## Table of formation energy and band gap, crystals of space group Cm

Calculated formation energy and band gap for 8 crystals of space group Cm follow. Method: r2SCAN, program: GPAW.

```
crystal         formation energy (eV/atom)  band gap (eV)
Al2Co4SiGe3                          -0.25           0.00
GeSn2C                                0.54           0.00
TaNb4N5                              -1.34           0.00
LaAl2Bi5O12                          -2.03           2.89
Si8Ge3C                               0.27           0.00
Si9GeC4                               0.19           0.00
ZnBeHgTe3                            -0.40           1.40
Mg2ZnCd2Hg3Te8                       -0.55           0.93
```

Crystals with a larger band gap mostly have a lower formation energy. Compare ZnBeHgTe3 and TaNb4N5: band gap is 1.40 eV and 0.00 eV, formation energy is -0.40 eV/atom and -1.34 eV/atom. So ZnBeHgTe3 has the larger band gap but the higher formation energy.